The lattice parameter a and elastic constant C11 given here for 9 crystals of space group P3m1 were obtained by calculation, with r2SCAN+D3(BJ) as the method and GPAW 26.7.0 as the code.

```
crystal	a (Å)	C11 (GPa)
LaInTe3	4.5641	51
LaAlTe3	4.4078	55
ZnHg2Te2S	4.3351	60
Zn3HgSe2S2	3.9636	102
Ga2TeSe	3.9212	90
Zn4TeS3	3.9051	117
ZrHfS4	3.6519	147
HfPtS4	3.5790	170
HfTiS4	3.5318	152
```

Among all entries, HfPtS4 shows the highest elastic constant C11 and LaInTe3 the lowest elastic constant C11, with values of 170 GPa and 51 GPa respectively. Across the table, crystals with a larger lattice parameter a mostly have a lower elastic constant C11, although the link is not strict. A counterexample appears with Zn3HgSe2S2 and Ga2TeSe: with 3.9636 Å against 3.9212 Å, Zn3HgSe2S2 has the larger lattice parameter a, and still its elastic constant C11 is higher, at 102 GPa compared with 90 GPa. If the crystals that contain hafnium are taken separately, their 3 values of elastic constant C11 average 156 GPa, whereas the others average 79 GPa.